Density, band gap, formation energy and mean nearest-neighbour distance of crystals that contain oxygen

The density, band gap, formation energy and mean nearest-neighbour distance in this table come from PBE+D3(BJ) calculations in VASP and cover 12 crystals that contain oxygen.

```
crystal,structure,density (g/cm³),band gap (eV),formation energy (eV/atom),mean nearest-neighbour distance (Å)
Na2Bi2SO3,Imm2,5.744,1.56,-1.1880,2.3567
Mg2ZrGeO6,Pmm2,3.979,2.47,-2.3882,1.9046
CdNiO4,Amm2,6.028,0.00,-0.3158,1.9609
VOF3,P2_1/c,2.957,3.28,-2.5889,1.7135
CdCu2Sn3O6,P4mm,6.489,0.00,-0.9137,2.1079
MgSnO3,P4mm,4.563,1.25,-1.8115,2.0147
ZnCdSn2O4,Pmm2,5.856,0.00,-1.0772,2.1024
GeSnO4,C2,3.791,2.31,-1.4442,1.8599
ZnSn5O6,P4mm,6.041,0.51,-1.2942,2.1852
GeSb2O5,Imm2,5.162,0.27,-0.9741,1.9286
Bi2TeSeO,R3m,8.567,0.73,-0.5120,2.7586
TiZnBi2O6,P4mm,7.679,1.66,-1.8365,1.9739
```

Crystals with a larger band gap mostly have a lower formation energy, though not in every case. One case against the trend: for Bi2TeSeO the band gap is 0.73 eV and the formation energy is -0.5120 eV/atom, for ZnCdSn2O4 the band gap is 0.00 eV and the formation energy is -1.0772 eV/atom. The larger band gap here comes with the higher formation energy. For the crystals that contain cadmium, 3 in all, the band gap averages 0.00 eV. For the remaining ones it averages 1.56 eV. With PBE+D3(BJ), the calculated band gaps usually come out smaller than the measured values.